The table lists the maximum atomic spin moment, maximum shift of a host atom, outward shift of the neighbours and density of states near the Fermi level of 7 point defects in crystals that contain manganese. The values were calculated with PBE in the unnamed code.

| crystal | crystal structure | defect | max. spin moment of an atom (μB) | max. shift of a host atom (Å) | mean outward shift of neighbours (Å) | DOS within 0.4 eV of the Fermi level (states/eV per atom) |
|---|---|---|---|---|---|---|
| Zr6MnTe2 | P-62m | Mn-on-Te antisite, cell of 27 atoms | 3.2 | 0.086 | -0.063 | 1.01 |
| Mn6SnBi | P-6m2 | Mn vacancy (12-fold site), cell of 23 atoms | 2.7 | 0.148 | 0.020 | 0.98 |
| Mn3P2 | C2/m | P vacancy (7-fold site), cell of 29 atoms | 3.0 | 0.218 | -0.029 | 0.89 |
| MnFe2Ge | R-3m | Mn vacancy, cell of 31 atoms | 2.5 | 0.070 | 0.030 | 0.85 |
| MnZnPd4 | P2_1/m | Pd vacancy (next to 1 Mn, 8 Pd and 4 Zn), cell of 23 atoms | 4.0 | 0.185 | -0.043 | 0.43 |
| VMnO4 | Pmn2_1 | O vacancy (next to 2 Mn and 1 V), cell of 23 atoms | 2.8 | 0.217 | 0.114 | 0.40 |
| MnIn2FeO6 | P-6m2 | In vacancy, cell of 29 atoms | 2.9 | 0.383 | 0.305 | 0.24 |

Most crystals with a larger outward shift of the neighbours show a lower density of states near the Fermi level. Compare the Mn vacancy in Mn6SnBi and the Pd vacancy in MnZnPd4. The outward shift of the neighbours is 0.020 Å for the Mn vacancy in Mn6SnBi and -0.043 Å for the Pd vacancy in MnZnPd4. The density of states near the Fermi level is 0.98 states/eV per atom for the Mn vacancy in Mn6SnBi and 0.43 states/eV per atom for the Pd vacancy in MnZnPd4. So the Mn vacancy in Mn6SnBi has the larger outward shift of the neighbours but the higher density of states near the Fermi level. The lowest density of states near the Fermi level is found for the In vacancy in MnIn2FeO6, with 0.24 states/eV per atom. The highest is found for the Mn-on-Te antisite in Zr6MnTe2, with 1.01 states/eV per atom.